This table collects the calculated density and lattice parameter a of 8 crystals of space group Pa-3. CP2K serves for all calculations, which use PBE+D3(BJ).

\begin{tabular}{lrr}
\hline
crystal & density (g/cm³) & a (Å) \\
\hline
HgS2 & 6.59 & 6.44 \\
SiP2 & 3.27 & 5.67 \\
HgSe2 & 7.71 & 6.76 \\
HgO2 & 8.92 & 5.57 \\
GaSb & 6.00 & 7.51 \\
P2C & 3.52 & 5.19 \\
AlAs & 4.05 & 6.94 \\
SnP2 & 4.71 & 6.34 \\
\hline
\end{tabular}

We find no clear trend linking the density to the lattice parameter a across these crystals. We split the table into the 3 crystals that contain mercury and the others. Their mean density is 7.74 g/cm³ and 4.31 g/cm³, respectively. The density follows no steady direction through HgO2 8.92 g/cm³, HgS2 6.59 g/cm³, HgSe2 7.71 g/cm³, although only a single element descends its group.